### Results for crystals that contain carbon: volume per atom and density

Here are 12 crystals that contain carbon with their volume per atom and density, calculated with PBE using the unnamed plane-wave code. Only the mean atomic mass is not a result of the calculations, since it follows from the formula.

| crystal | structure | volume per atom (Å³) | density (g/cm³) | mean atomic mass (u) |
|---|---|---|---|---|
| CsC | WC type | 39.0 | 3.1 | 72.5 |
| Ca3C | Cu3Au type | 23.1 | 2.4 | 33.1 |
| Nb3C2 | P6/mmm | 17.6 | 5.7 | 60.5 |
| Hf3C4 | P1 | 14.3 | 9.7 | 83.4 |
| HfC5 | Immm | 13.7 | 4.8 | 39.8 |
| Pd3C | Cu3Au type | 13.6 | 10.1 | 82.8 |
| Nb2B3C | P4/mmm | 12.8 | 5.0 | 38.4 |
| Ti4C3 | R3m | 12.6 | 4.3 | 32.5 |
| HfC4 | P-3m1 | 11.0 | 6.8 | 45.3 |
| SiC3 | P4/mmm | 10.9 | 2.4 | 16.0 |
| BaC5 | P6/mmm | 10.5 | 5.2 | 32.9 |
| SiC7 | P1 | 6.9 | 3.4 | 14.0 |

The largest volume per atom belongs to CsC (39.0 Å³), while SiC7 has the smallest (6.9 Å³). Where the volume per atom is larger, the mean atomic mass tends to be higher too.

Ca3C doesn't follow this. Its volume per atom is larger than that of Pd3C (23.1 Å³ against 13.6 Å³), yet its mean atomic mass, 33.1 u, is lower than the 82.8 u of Pd3C. Likewise, CsC has a larger volume per atom than Hf3C4, 39.0 Å³ against 14.3 Å³, but a lower mean atomic mass, 72.5 u against 83.4 u. Take HfC4 and SiC3. Their volume per atom is almost equal (11.0 Å³ against 10.9 Å³), while their mean atomic mass differs clearly (45.3 u against 16.0 u).